Calculations with PET-OMAD-S in UPET 0.3.1 supply the distance to the site's neighbours, substitution energy and change in volume per atom of 12 point defects in crystals that contain arsenic, and these values make up the table below.

\begin{tabular}{lrrrrr}
\hline
crystal & crystal structure & defect & mean distance to neighbours (Å) & substitution energy (eV) & change in volume (\%) \\
\hline
Al5GaAs6 & Pmm2 & C-doped, cell of 24 atoms & 2.015 & 1.976 & -4.948 \\
Al2Ga3SbAs4 & R3m & Si-doped, cell of 30 atoms & 2.416 & 0.846 & -0.329 \\
Al3GaInAs5 & R3m & Zn-doped, cell of 40 atoms & 2.452 & 0.813 & -0.076 \\
KCu4As2 & R-3m & Zn-doped, cell of 28 atoms & 2.485 & 0.911 & 0.212 \\
Ga2SbAs & P3m1 & S-doped, cell of 36 atoms & 2.513 & -0.122 & -0.015 \\
Cu3AsS4 & Pmn2\_1 & Te-doped, cell of 32 atoms & 2.537 & 0.860 & 2.600 \\
AlInSbAs & P3m1 & Ge-doped, cell of 36 atoms & 2.547 & 0.785 & -0.776 \\
Ga3AlAs4 & P-43m & Cd-doped, cell of 32 atoms & 2.584 & 0.902 & 1.305 \\
TaSiAs & P4/nmm & Ge-doped, cell of 24 atoms & 2.585 & 0.524 & 0.593 \\
MgSnAsP & I2\_12\_12\_1 & In-doped, cell of 40 atoms & 2.607 & 0.545 & 0.369 \\
AlAs & rock salt & Hg-doped, cell of 32 atoms & 2.740 & 1.196 & 1.582 \\
MgSnAs2 & R3m & Te-doped, cell of 28 atoms & 2.775 & -0.543 & 1.999 \\
\hline
\end{tabular}

A general tendency may be observed here: the larger the distance to the site's neighbours, the larger, as a rule, the change in volume per atom. One exception is In-doped MgSnAsP. Its distance to the site's neighbours of 2.607 Å exceeds the 2.537 Å of Te-doped Cu3AsS4, while its change in volume per atom, at 0.369 %, is smaller than that of Te-doped Cu3AsS4, at 2.600 %. The mean change in volume per atom is -0.813 % among the 5 crystals that contain gallium and 0.940 % among the rest. We treat the defects as neutral and give their energies for the exchange of atoms with the pure elements.